For 18 crystals that contain copper, we calculated refractive index at 193 nm and maximum zone-centre phonon frequency without LO shift with PBEsol, using VASP 6.6.1. The results are given in the following table.

\begin{tabular}{lrrr}
\hline
crystal & structure & refractive index at 193 nm & max. phonon at Γ, no LO shift (cm⁻¹) \\
\hline
AlCuS2 & I-42d & 3.20 & 436.2 \\
CuSiPS & R3m & 1.78 & 545.1 \\
ZnCuO2 & P3m1 & 1.80 & 485.1 \\
AlCuO2 & R3m & 1.85 & 761.1 \\
AlCuSe2 & P6\_3/mmc & 1.93 & 388.1 \\
CuBS2 & I-42d & 2.58 & 658.1 \\
CuInS2 & P-4m2 & 1.82 & 301.4 \\
Ba2CuO3 & Immm & 2.20 & 468.9 \\
CuInS2 & I-42d & 2.12 & 318.7 \\
ScCuS2 & I-42d & 1.83 & 366.9 \\
CuSiSbS & R3m & 1.64 & 528.4 \\
CuSeCN & P6\_3mc & 1.99 & 2180.5 \\
Cu2HgGeTe4 & I-42m & 1.42 & 221.7 \\
GaCuSe2 & I-42d & 2.06 & 243.3 \\
Cu2ZnSnSe4 & I-42m & 1.91 & 222.9 \\
CuSiBiS & R3m & 1.52 & 508.4 \\
ZnCu2SiSe4 & I-42m & 2.13 & 397.8 \\
CuSiAsS & R3m & 1.79 & 548.7 \\
\hline
\end{tabular}

The refractive index at 193 nm ranges from 1.42 for Cu2HgGeTe4 to 3.20 for AlCuS2. No clear connection between the refractive index at 193 nm and the maximum zone-centre phonon frequency without LO shift can be seen in these data. The series CuSiPS 1.78, CuSiAsS 1.79, CuSiSbS 1.64, CuSiBiS 1.52 replaces one element by the next one down the same group, and the refractive index at 193 nm does not change in a single direction. Whether each of these crystals can be made is not answered by calculations of this type, and some exist only on paper.